### Mean nearest-neighbour distance and density for a set of crystals that contain hafnium

For 14 crystals that contain hafnium, I calculated the mean nearest-neighbour distance and density with PET-OMAD-S in UPET 0.3.1. The results are in the table below. The mean atomic mass follows from the formula alone and was not calculated.

```
crystal,mean atomic mass (u),mean nearest-neighbour distance (Å),density (g/cm³)
HfSi2GeSn2N8 (Pm),47,1.841,5.73
Hf3SiGe2N8 (Pm),59,1.871,6.94
HfTiRu2O8 (P2/m),46,1.977,7.04
Hf3TiO8 (Immm),59,2.008,8.31
HfPbH6 (C2/m),49,2.034,9.47
Zr3HfO8 (Pmmm),48,2.183,7.47
Hf2TiN3 (Immm),74,2.192,11.52
Hf2NbN3 (Cmmm),82,2.199,12.25
Sr3Hf2SnO9 (P-3m1),59,2.209,7.18
HfTaCN (Pmm2),96,2.243,13.85
Hf4CN3 (C2/c),96,2.245,13.76
Zr2HfTiSi4 (Pm),65,2.551,6.56
SrHfSb2Se2 (P4mm),111,2.856,7.36
ScHf2Nb (Pmm2),124,3.012,9.88
```

- The mean nearest-neighbour distance ranges from 1.841 Å for HfSi2GeSn2N8 to 3.012 Å for ScHf2Nb.
- The mean atomic mass and the mean nearest-neighbour distance tend to rise together: crystals with a higher mean atomic mass mostly show a larger mean nearest-neighbour distance.
- This does not hold for Hf3SiGe2N8 and Zr3HfO8. The mean atomic mass of Hf3SiGe2N8 is higher, at 59 u against 48 u, but its mean nearest-neighbour distance is smaller, at 1.871 Å against 2.183 Å.
- The tendency does not hold for Hf2TiN3 and Sr3Hf2SnO9 either. Of these two, Hf2TiN3 has the higher mean atomic mass (74 u versus 59 u), and yet its mean nearest-neighbour distance of 2.192 Å is smaller than that of Sr3Hf2SnO9, which is 2.209 Å.

Please bear in mind that some of these crystals exist only on paper, and calculations of this kind cannot show whether all of them can be made.